Calculated density, band gap and mean nearest-neighbour distance for crystals that contain aluminium

The density, band gap and mean nearest-neighbour distance shown for these 14 crystals that contain aluminium come from MS2 calculations run in VASP 6.6.1. Mean atomic masses come from the chemical formulas, not from the calculations.

```
crystal     structure  mean atomic mass (u)  density (g/cm³)  band gap (eV)  mean nearest-neighbour distance (Å)
AlRu3Mo2       P4/mmm                    87           10.289           0.00                                 2.62
Sr2NbAlO6       Fm-3m                    39            5.442           3.09                                 2.09
CaAl2          I4/mmm                    31            2.348           0.00                                 2.93
AlIn3Sb4        P-43m                   107            5.372           0.50                                 2.74
GaAlP2          P-4m2                    40            3.246           1.96                                 2.36
Sc3AlC          Pm-3m                    35            3.142           0.00                                 2.44
Sc2AlGaO6          R3                    28            4.516           4.76                                 1.94
Al3Ru3W2        P-6m2                    94           10.982           0.00                                 2.65
AlBP2             R3m                    25            2.607           0.99                                 2.08
AlInAs2         P-4m2                    73            4.778           1.18                                 2.51
Y2AlInN4        I-4m2                    47            6.118           1.75                                 2.16
AlRe2          I4/mmm                   133           15.735           0.00                                 2.62
Al2BSb2As        P3m1                    64            4.533           0.42                                 2.37
Al2Ag2SeS3         C2                    56            4.235           2.17                                 2.35
```

The density and the mean atomic mass mostly rise together across the table. Compared with Al2BSb2As, Sr2NbAlO6 has the higher density (5.442 g/cm³ against 4.533 g/cm³) and still the lower mean atomic mass (39 u against 64 u).

Al2BSb2As is less dense than Sr2NbAlO6 although its atoms are heavier. The reason is the larger volume per atom, 23.4 Å³ against 11.9 Å³, since density is the mean atomic mass divided by the volume per atom. AlRe2 has the highest density in the table (15.735 g/cm³). The lowest belongs to CaAl2 (2.348 g/cm³). A near match in density (5.442 g/cm³ for Sr2NbAlO6, 5.372 g/cm³ for AlIn3Sb4) comes with a clear gap in mean atomic mass (39 u against 107 u).